Tabulated density of states near the Fermi level and Fermi velocity of crystals that contain gold

Listed below are 8 crystals that contain gold together with their density of states near the Fermi level and Fermi velocity, as calculated with revPBE using FLEUR MaX-R8.1. The geometries had been optimized with PBEsol prior to the calculations reported here. The column with the mean atomic mass is derived from the formula and not from any calculation.

\begin{tabular}{lrrrr}
\hline
crystal & structure & DOS within 0.2 eV of the Fermi level (states/eV per atom) & mean Fermi velocity (×10⁵ m/s) & mean atomic mass (u) \\
\hline
LaAu & Cmcm & 0.71 & 4.296 & 167.9 \\
CdAu & CsCl type & 0.25 & 15.362 & 154.7 \\
GaAgAu2 & F-43m & 0.35 & 9.190 & 142.9 \\
In2Au & antifluorite & 0.35 & 11.362 & 142.2 \\
CoAgAu2 & C2/m & 0.89 & 3.058 & 140.2 \\
ZnAu & CsCl type & 0.23 & 15.251 & 131.2 \\
InAuSi & I4mm & 0.42 & 10.306 & 113.3 \\
Zn2Au & antifluorite & 0.36 & 11.443 & 109.2 \\
\hline
\end{tabular}

The density of states near the Fermi level ranges from 0.23 states/eV per atom for ZnAu to 0.89 states/eV per atom for CoAgAu2. A crystal with a higher Fermi velocity usually has a lower density of states near the Fermi level, with some exceptions. One counterexample is Zn2Au, whose Fermi velocity of 11.443 ×10⁵ m/s is higher than that of GaAgAu2 (9.190 ×10⁵ m/s). Its density of states near the Fermi level of 0.36 states/eV per atom is nevertheless higher than the 0.35 states/eV per atom found for GaAgAu2.